For 11 crystals that contain tungsten I have computed the density and volume per atom with PBEsol, using VASP 6.6.1. The results are collected in the table below. Note that only the mean atomic mass is not calculated here: it is determined by the formula.

```json
[
  {"crystal": "BaW2Se6 (C2/m)", "density (g/cm³)": 6.6, "volume per atom (Å³)": 27.5, "mean atomic mass (u)": 109},
  {"crystal": "Hf2WSiC4 (P3m1)", "density (g/cm³)": 9.5, "volume per atom (Å³)": 13.5, "mean atomic mass (u)": 77},
  {"crystal": "NiWP2 (P-3m1)", "density (g/cm³)": 9.6, "volume per atom (Å³)": 13.2, "mean atomic mass (u)": 76},
  {"crystal": "W3SnO8 (R-3)", "density (g/cm³)": 9.6, "volume per atom (Å³)": 11.5, "mean atomic mass (u)": 67},
  {"crystal": "TiNbWC3 (P3m1)", "density (g/cm³)": 9.6, "volume per atom (Å³)": 10.4, "mean atomic mass (u)": 60},
  {"crystal": "CrWN2 (P-3m1)", "density (g/cm³)": 12.2, "volume per atom (Å³)": 9.0, "mean atomic mass (u)": 66},
  {"crystal": "CoWSi (Pnma)", "density (g/cm³)": 12.2, "volume per atom (Å³)": 12.3, "mean atomic mass (u)": 90},
  {"crystal": "Nb3Co7W3 (R3m)", "density (g/cm³)": 12.4, "volume per atom (Å³)": 12.8, "mean atomic mass (u)": 96},
  {"crystal": "Nb3Pt4WSi4 (Pm)", "density (g/cm³)": 12.6, "volume per atom (Å³)": 14.8, "mean atomic mass (u)": 113},
  {"crystal": "WMo2 (P-3m1)", "density (g/cm³)": 13.1, "volume per atom (Å³)": 15.9, "mean atomic mass (u)": 125},
  {"crystal": "FeW3 (R-3m)", "density (g/cm³)": 17.1, "volume per atom (Å³)": 14.7, "mean atomic mass (u)": 152}
]
```

I find that mean atomic mass and volume per atom tend to rise together: where the mean atomic mass is higher, the volume per atom is usually larger as well. Consider FeW3 and BaW2Se6. The mean atomic mass is 152 u for FeW3 and 109 u for BaW2Se6, so FeW3 has the higher mean atomic mass. Its volume per atom, however, is smaller: 14.7 Å³, as against 27.5 Å³. The largest volume per atom in the table belongs to BaW2Se6 and the smallest to CrWN2.